### Calculated surface energy, ionisation energy, mean nearest-neighbour distance and electron affinity of films with (111) faces

We list 6 films with (111) faces in the table below. Each row shows the surface energy, ionisation energy, mean nearest-neighbour distance and electron affinity of one crystal. These values were computed with r2SCAN in the unnamed plane-wave code.

```
crystal,crystal structure,film,surface energy (J/m²),ionisation energy (eV),mean nearest-neighbour distance (Å),electron affinity (eV)
Cs2SnCl6(111),Fm-3m,6.2 Å,0.1,7.1,2.710,3.62
Li2Se(111),antifluorite,17.4 Å,0.3,4.8,2.572,1.07
PtS2(111),Pa-3,10.1 Å,0.4,6.2,2.387,6.15
CaF2(111),fluorite,15.7 Å,0.5,8.5,2.347,0.87
Mg2C(111),antifluorite,12.5 Å,1.0,3.0,2.345,2.00
Cu2O(111),Pn-3m,12.2 Å,1.0,4.7,1.833,4.08
```

Crystals with a larger mean nearest-neighbour distance mostly have a lower surface energy. Among these crystals, the mean nearest-neighbour distance is largest for Cs2SnCl6(111) (2.710 Å). It is smallest for Cu2O(111) (1.833 Å). CaF2(111) and Mg2C(111) have nearly the same mean nearest-neighbour distance, 2.347 Å and 2.345 Å. Their surface energy differs clearly, with 0.5 J/m² against 1.0 J/m².